Band gap, shear modulus and Poisson's ratio of crystals of three elements

Below are the band gap, shear modulus and Poisson's ratio of 10 crystals of three elements. We calculated them with PBEsol, using SIESTA. One column is different: the mean atomic mass is taken from the formula, not from the calculations.

| crystal | structure | mean atomic mass (u) | band gap (eV) | shear modulus (GPa) | Poisson's ratio |
|---|---|---|---|---|---|
| CdAsP | I2_12_12_1 | 72.8 | 0.55 | 24.8 | 0.29 |
| VGaNi2 | Heusler | 59.5 | 0.00 | 39.9 | 0.41 |
| Li2TlPb | Heusler | 106.4 | 0.00 | 14.7 | 0.31 |
| Ga3InAs4 | P-43m | 78.0 | 0.24 | 31.2 | 0.25 |
| Mg3ZnSe4 | C2/m | 56.8 | 1.00 | 43.7 | 0.23 |
| Al4As3P | Pmm2 | 45.5 | 1.23 | 41.5 | 0.27 |
| SrZrO3 | P4/mbm | 45.4 | 3.16 | 95.9 | 0.24 |
| NbAlO4 | I-4m2 | 30.6 | 1.65 | 65.3 | 0.34 |
| AlInF6 | R-3 | 32.0 | 4.77 | 38.5 | 0.17 |
| In2CO | P-6m2 | 64.4 | 0.00 | 42.3 | 0.34 |

SrZrO3 has the highest shear modulus in the table, at 95.9 GPa. Li2TlPb has the lowest shear modulus, at 14.7 GPa. On the whole, a crystal with a higher mean atomic mass has a lower shear modulus. This is a tendency, not a law. Mg3ZnSe4 is an exception. Its mean atomic mass is higher than that of AlInF6 (56.8 u against 32.0 u). Yet its shear modulus is higher: 43.7 GPa against 38.5 GPa. Compare Al4As3P and SrZrO3. The mean atomic mass is nearly equal, 45.5 u against 45.4 u, but the shear modulus is not: 41.5 GPa for Al4As3P, 95.9 GPa for SrZrO3. The mean shear modulus is 67.8 GPa for the 3 crystals that contain oxygen, and 33.5 GPa for the rest.

Measured band gaps are usually larger than those calculated with PBEsol.